## Crystals that contain hafnium: density and volume per atom

This table collects calculated density and volume per atom for 8 crystals that contain hafnium. The calculations were carried out in the unnamed plane-wave code with PBEsol. The mean atomic mass is fixed by the formula, so it is not one of the calculated results.

\begin{tabular}{lrrrr}
\hline
crystal & structure & mean atomic mass (u) & density (g/cm³) & volume per atom (Å³) \\
\hline
HfNi2 & cubic Laves & 98.63 & 12.32 & 13.30 \\
HfNbCN & R3m & 74.35 & 10.94 & 11.29 \\
HfMn3Fe3Ge6 & P2 & 72.82 & 9.14 & 13.22 \\
HfTa3O8 & Pmmm & 70.78 & 9.88 & 11.89 \\
Zr2HfWO8 & P-4m2 & 56.06 & 8.76 & 10.62 \\
HfSiO4 & P2/c & 45.10 & 6.77 & 11.07 \\
HfTiV2O8 & C222 & 38.02 & 5.45 & 11.58 \\
HfTi2VO8 & P2 & 37.76 & 5.98 & 10.49 \\
\hline
\end{tabular}

Broadly speaking, the mean atomic mass and the volume per atom rise together, though there are some exceptions. One exception concerns HfNbCN and HfTa3O8. The mean atomic mass is higher for HfNbCN (74.35 u) than for HfTa3O8 (70.78 u), while the volume per atom of HfNbCN, at 11.29 Å³, is smaller than that of HfTa3O8, at 11.89 Å³. If the table is split into the 5 crystals that contain oxygen and the remainder, the mean volume per atom is 11.13 Å³ for the first group and 12.60 Å³ for the second.